**Copper-doped crystals and their change in volume per atom, density of states near the Fermi level and distance to the site's neighbours**

Each of the 9 copper-doped crystals below appears with its change in volume per atom, density of states near the Fermi level and distance to the site's neighbours, computed with r2SCAN in the unnamed code.

```
crystal    crystal structure                      defect  change in volume (%)  DOS within 0.4 eV of the Fermi level (states/eV per atom)  mean distance to neighbours (Å)
ZrNi2Si2              I4/mmm  Cu-doped, cell of 25 atoms                  0.46                                                      0.517                            2.303
MnAlCo2              Heusler  Cu-doped, cell of 32 atoms                  0.57                                                      0.691                            2.428
Ba3Al3Ga2           P6_3/mmc  Cu-doped, cell of 32 atoms                 −0.39                                                      0.413                            2.474
RuSi               CsCl type  Cu-doped, cell of 32 atoms                 −0.02                                                      0.205                            2.505
MnFeNi5Pt               Pmm2  Cu-doped, cell of 32 atoms                 −1.21                                                      0.506                            2.590
PtSi                    Pnma  Cu-doped, cell of 32 atoms                 −0.62                                                      0.246                            2.630
Ti2PdPt9              P4/mmm  Cu-doped, cell of 24 atoms                 −0.79                                                      0.671                            2.721
Ag3Au                 I4/mmm  Cu-doped, cell of 32 atoms                 −0.96                                                      0.256                            2.851
Nb3Au2                I4/mmm  Cu-doped, cell of 25 atoms                 −1.12                                                      0.613                            2.990
```

Among these crystals, the largest change in volume per atom belongs to Cu-doped MnAlCo2, at 0.57 %, and the smallest to Cu-doped MnFeNi5Pt, at −1.21 %. Where the change in volume per atom is larger, the distance to the site's neighbours is in most cases smaller. One case against the tendency: Cu-doped Ti2PdPt9, with a larger change in volume per atom than Cu-doped MnFeNi5Pt (−0.79 % against −1.21 %), has a distance to the site's neighbours of 2.721 Å, which is larger than the 2.590 Å of Cu-doped MnFeNi5Pt. Taking only the 3 crystals that contain platinum, the mean change in volume per atom comes to −0.87 %. The remaining crystals give −0.24 %.